Each row is one of 7 films with (010) faces, with its work function and density of states near the Fermi level as calculated with optB88-vdW in VASP 6.6.1. Before any of these calculations, the crystal structures had been relaxed with PBE, which is another method.

```
crystal          crystal structure                     film  work function (eV)  DOS within 0.2 eV of the Fermi level (states/eV per atom)
Nb2AsP(010)                   Imm2                    6.9 Å               4.854                                                      0.608
Mo2C(010)                     Pbcn                   12.1 Å               4.447                                                      0.666
Pt4Si2GePb(010)                  –  12 Å, Pb at the surface               4.351                                                      0.429
NbMo(010)                     Cmmm                   13.8 Å               4.736                                                      0.809
TaNb(010)                     Cmme                    9.4 Å               4.856                                                      1.423
HfTiSi2(010)                Pmc2_1                   10.3 Å               4.185                                                      0.710
Pt2SiGe(010)                     –  12 Å, Ge at the surface               4.886                                                      0.456
```

- If we look down the work function column, Pt2SiGe(010) has the largest work function, 4.886 eV, while HfTiSi2(010) has the smallest work function, 4.185 eV.
- There is no obvious connection in this table between the work function of a crystal and its density of states near the Fermi level.
- Here's one grouping: 3 crystals that contain niobium, with a mean work function of 4.815 eV, and the others, with a mean of 4.467 eV.